## Worked example: substitution energy and change in volume per atom of point defects in crystals that contain yttrium

Here the substitution energy and change in volume per atom of 13 point defects in crystals that contain yttrium are shown. Each value was calculated in VASP, with LDA as the method.

```
crystal	crystal structure	defect	substitution energy (eV)	change in volume (%)
YScAl2N4	P2/m	Si-doped, cell of 32 atoms	1.9	-1.1
LaY3Se4	Pm-3m	Lu-doped, cell of 32 atoms	0.2	-1.7
La3YAs4	I4/mmm	Hf-doped, cell of 32 atoms	1.4	-1.4
Y2Ti2SiGe	P4mm	Sn-doped, cell of 24 atoms	0.6	1.8
La3YO6	P3m1	F-doped, cell of 30 atoms	0.9	0.3
Y4P2S3	P-6m2	I-doped, cell of 27 atoms	2.0	1.9
BaY2O4	spinel	Cs-doped, cell of 56 atoms	5.0	0.8
YSc2N3	P-3m1	Hf-doped, cell of 24 atoms	-0.9	-0.2
YSc2AlN4	Pmmm	O-doped, cell of 32 atoms	-3.4	-0.4
Y2Ni2SiTe	R3m	Hf-doped, cell of 24 atoms	0.5	-1.3
YAg2	I4/mmm	La-doped, cell of 27 atoms	0.7	1.5
YScN2	P3m1	Zr-doped, cell of 36 atoms	-0.9	-1.0
YTaC2	R-3m	Hf-doped, cell of 28 atoms	-0.1	0.9
```

If the change in volume per atom and the substitution energy of the crystals are compared, no clear pattern is found. If only the 3 crystals that contain lanthanum are considered, a mean change in volume per atom of -0.9 % is obtained, compared with 0.3 % for the remaining crystals.

All defects considered here are neutral. Their energies refer to atoms exchanged with the pure elements.